**Computed electron affinity, ionisation energy and minimum direct gap: films that contain tin**

For 6 films that contain tin, electron affinity, ionisation energy and minimum direct gap were calculated with optB88-vdW, using VASP. The structures used here are PBE relaxations.

| crystal | crystal structure | film | electron affinity (eV) | ionisation energy (eV) | minimum direct gap (eV) |
|---|---|---|---|---|---|
| GeSnSe2(11-20) | R3m | 8.2 Å | 4.19 | 5.052 | 0.982 |
| GeSnTeSe(11-20) | R3m | 8.5 Å | 4.27 | 5.030 | 0.861 |
| SnPbTe3(11-20) | R3m | 6.5 Å | 4.66 | 4.973 | 0.456 |
| SnPbSeS(11-20) | R3m | 4.3 Å | 3.60 | 4.926 | 1.479 |
| SnC(110) | zinc blende | 9.0 Å, H-capped | 3.13 | 4.794 | 1.665 |
| SnPb2Te2Se(10-10) | P-3m1 | 15.7 Å | 4.17 | 4.646 | 0.548 |

Crystals with a larger minimum direct gap mostly have a smaller electron affinity. An exception: GeSnSe2(11-20) has a larger minimum direct gap than SnPb2Te2Se(10-10) (0.982 eV against 0.548 eV), while its electron affinity is larger (4.19 eV against 4.17 eV). Among the 3 crystals that contain tellurium, the mean minimum direct gap is 0.622 eV. Among the others it is 1.375 eV.